**Sheets that contain bismuth: minimum direct gap and effective electron mass**

Table 1 lists the minimum direct gap and effective electron mass of 6 sheets that contain bismuth, calculated at the PBEsol level with GPAW. For the geometries, we relied on an earlier relaxation with r2SCAN.

```
crystal,minimum direct gap (eV),electron mass (mₑ)
ScBiSb2S6,1.544,0.28
ScBiSb2Se6,1.369,0.21
BiSbS3,1.268,0.20
BiSbSe3,1.069,0.12
BiSbTe3,1.058,0.10
InBi2SbTe6,0.887,0.32
```

Of all entries, InBi2SbTe6 has the largest effective electron mass (0.32 mₑ) and BiSbTe3 the smallest (0.10 mₑ). Comparing the effective electron mass with the minimum direct gap across the table reveals no clear trend.